The table below lists minimum direct gaps for 15 crystals that contain germanium. These are calculated values, obtained with r2SCAN using VASP. The atomic positions and cell shapes were taken from a prior PBEsol relaxation. The mean atomic mass is listed for reference. It is fixed by the formula rather than computed.

| crystal | mean atomic mass (u) | minimum direct gap (eV) |
|---|---|---|
| CdCu2GeSe4 (I-42m) | 78.5 | 0.149 |
| Si3Ge3Sn2 (Cm) | 67.4 | 0.434 |
| CsGeI2Br (Pmm2) | 107.8 | 0.654 |
| SiGe (I-4m2) | 50.4 | 0.745 |
| Si5Ge3 (Amm2) | 44.8 | 0.764 |
| CsGeI2F (Pm) | 95.7 | 1.108 |
| Ge3CO8 (Cmmm) | 29.8 | 1.216 |
| ZnCdGeSnO6 (R3) | 46.5 | 2.280 |
| Zr3Ge3N8 (R3) | 43.1 | 2.742 |
| Hf3GeO8 (P2/m) | 61.3 | 3.082 |
| WGe2O5 (C2/m) | 51.1 | 3.156 |
| ZrHf2GeO8 (P2/m) | 54.1 | 3.216 |
| MgGeO3 (Cmcm) | 29.0 | 3.505 |
| TiGeO4 (P-3m1) | 30.7 | 3.589 |
| Si5GeN8 (F-43m) | 23.2 | 4.136 |

In most cases, a crystal whose mean atomic mass is higher has a minimum direct gap that is smaller. The trend does not hold everywhere. Hf3GeO8 has a higher mean atomic mass than Si5Ge3 (61.3 u vs. 44.8 u), and still its minimum direct gap (3.082 eV) is larger than that of Si5Ge3 (0.764 eV). The largest minimum direct gap in the table belongs to Si5GeN8 (4.136 eV), and the smallest to CdCu2GeSe4 (0.149 eV).